A table of distance to the site's neighbours, change in volume per atom and substitution energy for tellurium-doped crystals

Take 12 tellurium-doped crystals. Their distance to the site's neighbours, change in volume per atom and substitution energy were worked out with PET-OMAD-S in UPET 0.3.1, and that is what the table shows.

\begin{tabular}{lrrrrr}
\hline
crystal & crystal structure & defect & mean distance to neighbours (Å) & change in volume (\%) & substitution energy (eV) \\
\hline
LiMgSb & half-Heusler & Te-doped, cell of 24 atoms & 2.724 & 0.7 & -0.8 \\
In3SbAs2 & Pm & Te-doped, cell of 24 atoms & 2.894 & 0.6 & -0.4 \\
Al4Sb3As & P-43m & Te-doped, cell of 32 atoms & 2.731 & 0.0 & -0.4 \\
AlIn4Sb2P3 & R3m & Te-doped, cell of 30 atoms & 2.776 & 0.4 & -0.4 \\
AlGa2Sb2As & P3m1 & Te-doped, cell of 24 atoms & 2.717 & 0.3 & -0.4 \\
AlGaSbAs & R3m & Te-doped, cell of 28 atoms & 2.739 & 2.0 & 0.2 \\
Al4SbAs2P & P-42m & Te-doped, cell of 32 atoms & 2.726 & 2.0 & 0.3 \\
InAgSe2 & R-3m & Te-doped, cell of 52 atoms & 2.901 & 0.8 & 0.4 \\
Cu3AsS4 & Pmn2\_1 & Te-doped, cell of 32 atoms & 2.537 & 2.6 & 0.9 \\
TiSe & NiAs type & Te-doped, cell of 36 atoms & 2.711 & 1.5 & 1.3 \\
Ta4SeS & P4mm & Te-doped, cell of 24 atoms & 2.898 & 7.4 & 1.3 \\
Nb2AsP & Imm2 & Te-doped, cell of 36 atoms & 2.685 & 1.8 & 2.0 \\
\hline
\end{tabular}

The substitution energy and the change in volume per atom go the same way on the whole, in that the higher the one, the larger the other, as a rule rather than without fail. An exception is Te-doped Nb2AsP: its substitution energy is higher than that of Te-doped Cu3AsS4 (2.0 eV against 0.9 eV), yet its change in volume per atom is smaller (1.8 % against 2.6 %).

These are neutral defects, and each energy is for atoms exchanged with the pure elements.